### Films with (11-20) faces: surface energy and mean nearest-neighbour distance

The table lists the surface energy and mean nearest-neighbour distance of 9 films with (11-20) faces, calculated with MEAM in LAMMPS.

```
crystal        crystal structure    film  surface energy (J/m²)  mean nearest-neighbour distance (Å)
MgAl7(11-20)                R-3m   4.3 Å                    0.8                                2.753
FeCo(11-20)              WC type   3.7 Å                    2.4                                2.388
Al(11-20)                    hcp  11.4 Å                    0.9                                2.725
TiAlN2(11-20)               R-3m   4.3 Å                    2.7                                2.040
CoPt(11-20)                 R-3m   5.3 Å                    2.3                                2.576
CaMg(11-20)                 R-3m  14.8 Å                    0.5                                3.325
FePd(11-20)                 R-3m   8.2 Å                    2.0                                2.582
Pt(11-20)                    hcp   4.1 Å                    2.0                                2.592
CoCu(11-20)              WC type   4.9 Å                    1.7                                2.419
```

CaMg(11-20) shows the largest mean nearest-neighbour distance, 3.325 Å, while TiAlN2(11-20) shows the smallest mean nearest-neighbour distance, 2.040 Å. Crystals with a larger mean nearest-neighbour distance tend to have a lower surface energy. The tendency does not hold for FePd(11-20) and CoCu(11-20). The mean nearest-neighbour distance of FePd(11-20) is larger, 2.582 Å against 2.419 Å, but its surface energy, 2.0 J/m², is higher than that of CoCu(11-20), 1.7 J/m².